**Table of density, transverse speed of sound, formation energy and longitudinal speed of sound for crystals that contain nitrogen**

The following 13 crystals that contain nitrogen were calculated with MACE-MPA-0. The program was MACE 0.3.16. The table shows their density, transverse speed of sound, formation energy and longitudinal speed of sound.

| crystal | structure | density (g/cm³) | transverse speed of sound (km/s) | formation energy (eV/atom) | longitudinal speed of sound (km/s) |
|---|---|---|---|---|---|
| GaIn5As4N2 | P1 | 5.8 | 2.1 | -0.103 | 4.207 |
| WMoN2 | P3m1 | 10.8 | 2.2 | -0.186 | 5.019 |
| GeSn2N4 | P2_1/m | 5.6 | 2.5 | 0.140 | 5.755 |
| ZrHf2Cr2N5 | R3m | 9.8 | 3.4 | -1.227 | 6.232 |
| Hf4TaNb2VN8 | Fmm2 | 11.7 | 3.6 | -1.420 | 6.413 |
| YSc2In3N6 | Cm | 6.5 | 3.7 | -0.771 | 6.547 |
| YScIn2N4 | R3m | 6.6 | 3.7 | -0.748 | 6.566 |
| ZrHfMoN3 | I4mm | 9.8 | 3.3 | -1.290 | 6.648 |
| ZrHfTi4N6 | Pm | 7.2 | 4.4 | -1.742 | 7.766 |
| Zr2Ti2NbN5 | C2/m | 6.7 | 4.1 | -1.574 | 7.860 |
| Sc2PN | P4/mmm | 3.6 | 4.9 | -1.292 | 8.251 |
| AlGaBN3 | C222_1 | 4.5 | 5.3 | -0.882 | 9.128 |
| Sc3AlN4 | R-3m | 4.2 | 5.9 | -1.742 | 9.888 |

The transverse speed of sound spans a range from 2.1 km/s for GaIn5As4N2 to 5.9 km/s for Sc3AlN4. Crystals with a higher longitudinal speed of sound tend to have a higher transverse speed of sound as well. The rule is not strict. Compare ZrHfMoN3 and Hf4TaNb2VN8. The longitudinal speed of sound of ZrHfMoN3 is higher, at 6.648 km/s against 6.413 km/s. Yet its transverse speed of sound is lower: 3.3 km/s against 3.6 km/s. The mean transverse speed of sound is 4.6 km/s among the 4 crystals that contain scandium. It is 3.4 km/s among all other entries.